This section reports maximum gap near the Fermi level, substitution energy and distance to the site's neighbours of 12 point defects in crystals that contain yttrium, computed with PBEsol in the unnamed plane-wave code.

```
crystal    crystal structure                      defect  max. gap near the Fermi level (eV)  substitution energy (eV)  mean distance to neighbours (Å)
LaYCuAuO4              P-6m2  Mn-doped, cell of 48 atoms                                 0.4                      0.21                            1.821
YScIn2N4                R-3m  Ga-doped, cell of 32 atoms                                 0.5                      4.33                            2.234
BaYAgTe3                Cmcm  Sr-doped, cell of 36 atoms                                 0.6                      0.38                            3.580
YSc4InN6                  Cm  Hf-doped, cell of 24 atoms                                 0.6                     -0.15                            2.226
Y2ScInN4                C2/m  Sn-doped, cell of 32 atoms                                 0.9                      0.46                            2.293
SrYCuSe3                Cmcm  Zn-doped, cell of 36 atoms                                 1.0                      0.56                            2.445
YBi2BrO4              P4/mmm   I-doped, cell of 32 atoms                                 1.2                      0.51                            3.673
La5YO9                    Cm   P-doped, cell of 30 atoms                                 2.3                      6.10                            2.831
YCuO2                   R-3m  Hf-doped, cell of 28 atoms                                 2.5                      1.81                            2.107
Y2O3                    Ia-3  Pb-doped, cell of 40 atoms                                 2.8                      7.32                            2.364
BaY2O4                spinel  Rb-doped, cell of 56 atoms                                 3.4                      4.58                            2.584
YScSiO5                   C2   F-doped, cell of 32 atoms                                 4.5                      2.17                            1.684
```

No clear relation between the substitution energy and the distance to the site's neighbours is apparent in this table. Of the crystals listed, I-doped YBi2BrO4 has the largest distance to the site's neighbours, at 3.673 Å, and F-doped YScSiO5 the smallest, at 1.684 Å.